**Computed change in volume per atom, density of states near the Fermi level and distance to the site's neighbours for point defects in crystals that contain carbon**

For 12 point defects in crystals that contain carbon, the change in volume per atom, density of states near the Fermi level and distance to the site's neighbours were obtained from GFN1-xTB calculations in tblite 0.8.0 and are collected in the following table.

<table>
<tr><th>crystal</th><th>crystal structure</th><th>defect</th><th>change in volume (%)</th><th>DOS within 0.4 eV of the Fermi level (states/eV per atom)</th><th>mean distance to neighbours (Å)</th></tr>
<tr><td>LiCdC12</td><td>P6/mmm</td><td>Hg-doped, cell of 56 atoms</td><td>1.28</td><td>0.111</td><td>3.734</td></tr>
<tr><td>Si5Ge5SnC</td><td>Pm</td><td>Al-doped, cell of 24 atoms</td><td>0.94</td><td>0.301</td><td>2.601</td></tr>
<tr><td>SiGe6C</td><td>P3m1</td><td>Sn-doped, cell of 32 atoms</td><td>0.79</td><td>0.203</td><td>2.579</td></tr>
<tr><td>Si3C</td><td>P-4m2</td><td>Ga-doped, +1.2% biaxial strain in the (001) plane, cell of 32 atoms</td><td>1.02</td><td>0.227</td><td>2.441</td></tr>
<tr><td>Si4GeC</td><td>P3m1</td><td>As-doped, −2% biaxial strain in the (0001) plane, cell of 24 atoms</td><td>-0.47</td><td>0.227</td><td>2.364</td></tr>
<tr><td>Si3Ge2C</td><td>P3m1</td><td>16.7% Ga, +2.25% biaxial strain in the (0001) plane</td><td>2.09</td><td>0.228</td><td>2.321</td></tr>
<tr><td>Si3GeC6</td><td>Cm</td><td>8.33% Ga</td><td>1.63</td><td>0.193</td><td>2.306</td></tr>
<tr><td>GeC</td><td>rock salt</td><td>N-doped, cell of 32 atoms</td><td>-0.06</td><td>0.365</td><td>2.249</td></tr>
<tr><td>Si3Ge5C4</td><td>Pm</td><td>10% Ga</td><td>0.03</td><td>0.113</td><td>2.168</td></tr>
<tr><td>Si4PbC5</td><td>R3m</td><td>Ga-doped, cell of 40 atoms</td><td>0.88</td><td>0.125</td><td>2.111</td></tr>
<tr><td>Si4GeSnC4</td><td>P3m1</td><td>N-doped, cell of 30 atoms</td><td>-0.42</td><td>0.122</td><td>2.014</td></tr>
<tr><td>Si4Ge2SnC3</td><td>Cm</td><td>16.7% B</td><td>1.21</td><td>0.219</td><td>1.987</td></tr>
</table>

Among the crystals considered, N-doped GeC has the highest density of states near the Fermi level, at 0.365 states/eV per atom, while the lowest density of states near the Fermi level, 0.111 states/eV per atom, is obtained for Hg-doped LiCdC12. The density of states near the Fermi level does not vary in any systematic way with the distance to the site's neighbours for these crystals.